### Debye temperature, Grüneisen parameter and entropy at 298 K of crystals that contain nitrogen

Let me start with what is in the table: 6 crystals that contain nitrogen and their Debye temperature, Grüneisen parameter and entropy at 298 K, each value from a UPET 0.3.1 calculation with PET-OMAD-S.

| crystal | elastic Debye temperature (K) | Grüneisen parameter at 300 K | entropy at 298 K (J/(K·mol of atoms)) |
|---|---|---|---|
| Al3P2N (Cmc2_1) | 585 | 0.570 | 18.3 |
| ScInN2 (I-42d) | 389 | 0.608 | 20.4 |
| GaB3N4 (P-43m) | 1201 | 0.930 | 6.9 |
| TaRuN (P4/nmm) | 485 | 1.735 | 25.1 |
| GaInN2 (I-42d) | 463 | 0.808 | 20.2 |
| AlB5N6 (P31m) | 1535 | 0.791 | 5.1 |

Broadly, crystals with a higher Debye temperature have a lower entropy at 298 K, though not every pair follows this. One exception is TaRuN against ScInN2: TaRuN has the higher Debye temperature (485 K against 389 K), yet its entropy at 298 K is higher, 25.1 J/(K·mol of atoms) against 20.4 J/(K·mol of atoms). If we look down the entropy at 298 K column, TaRuN has the highest entropy at 298 K, 25.1 J/(K·mol of atoms), while AlB5N6 has the lowest entropy at 298 K, 5.1 J/(K·mol of atoms).